Crystals that contain fluorine: calculated net spin moment per atom and band gap on the k-point mesh

This table collects r2SCAN results for the net spin moment per atom and band gap on the k-point mesh of 10 crystals that contain fluorine. I performed the calculations with VASP. Before these calculations, I relaxed the crystal structures with a different method, PBE+U. Gaps under 0.1 eV are given as zero. Note on the mass column: these values follow from the formulas and were not computed. The calculations say nothing about whether each of these crystals can be produced, and some have so far only been described on paper.

```
crystal    structure  mean atomic mass (u)  net moment per atom (μB)  gap on the k-point mesh (eV)
K3MgNi2F9     P4/mmm                    29                      0.00                           2.5
MgCoF5          C2/c                    25                      0.00                           1.3
CsKNi2F6      P4/mmm                    40                      0.00                           3.1
K2VOF5          C2/c                    27                      0.00                           3.1
CsCoB3F12         Cm                    27                      0.18                           2.0
Cs2RbVF6         P-1                    52                      0.20                           1.1
NaBe3FeF9      P-6c2                    20                      0.29                           1.1
K2CdCoF6          C2                    36                      0.30                           0.0
ScCoAgF6        P321                    36                      0.33                           2.0
CoAg2F4         Pbam                    50                      0.43                           0.3
```

Crystals with a larger net spin moment per atom tend to have a smaller band gap on the k-point mesh. Compare ScCoAgF6 and Cs2RbVF6. The net spin moment per atom of ScCoAgF6 is larger (0.33 μB against 0.20 μB), but its band gap on the k-point mesh is larger (2.0 eV against 1.1 eV), contrary to the tendency. Among the crystals, 4 contain potassium. Their mean net spin moment per atom is 0.07 μB, compared with 0.24 μB for the others.